## Table of minimum direct gap, density and mean nearest-neighbour distance for crystals that contain sodium

The table holds calculated minimum direct gap, density and mean nearest-neighbour distance for 17 crystals that contain sodium. The method was PBEsol, and the program was the unnamed code. The mean atomic mass is not a calculated result. It follows from the formula.

```
crystal	structure	minimum direct gap (eV)	density (g/cm³)	mean atomic mass (u)	mean nearest-neighbour distance (Å)
Na3VO4	I-42m	4.09	2.58	23	1.935
Na2HIO	Pnma	3.39	2.63	38	1.891
NaGaS2	I-42d	2.60	2.89	39	2.400
Na2Si2O5	P4/mmm	2.49	3.47	20	1.873
BaNa2SiSe4	I-42m	2.18	4.00	66	2.546
NaH2N	I-4	2.05	1.32	10	1.385
Na2La2Sn3O10	I4/mmm	1.91	5.87	49	2.087
Na6WPbO8	P2	1.84	5.40	41	2.112
NaBiO3	C2/m	1.24	6.11	56	2.172
Na2BiSbTe4	C2/m	1.15	5.85	111	3.109
NaLiS2	P3m1	1.11	2.06	24	2.445
Na2NiO2	Immm	1.08	3.74	27	2.048
NaBiS2	I4_1/amd	0.91	5.36	74	2.802
NaMgP	P6_3mc	0.79	1.77	26	2.641
Na2LiCuTe2	P-6m2	0.72	4.35	62	2.814
NaSbTe2	P3m1	0.44	4.35	100	2.878
Na2SrCdSb2	Pmc2_1	0.20	4.71	82	3.069
```

The density ranges from 1.32 g/cm³ for NaH2N to 6.11 g/cm³ for NaBiO3. Sort the crystals by mean atomic mass. The density then mostly grows as well. So a higher mean atomic mass tends to mean a higher density.

Compare NaSbTe2 and Na2La2Sn3O10. The mean atomic mass is higher for NaSbTe2, 100 u against 49 u. Still, the density of NaSbTe2 is lower, 4.35 g/cm³ against 5.87 g/cm³. Density equals mean atomic mass divided by volume per atom. For NaSbTe2 the volume per atom is 38.164 Å³. For Na2La2Sn3O10 it is 13.970 Å³. This difference outweighs the heavier atoms of NaSbTe2, and so NaSbTe2 is less dense.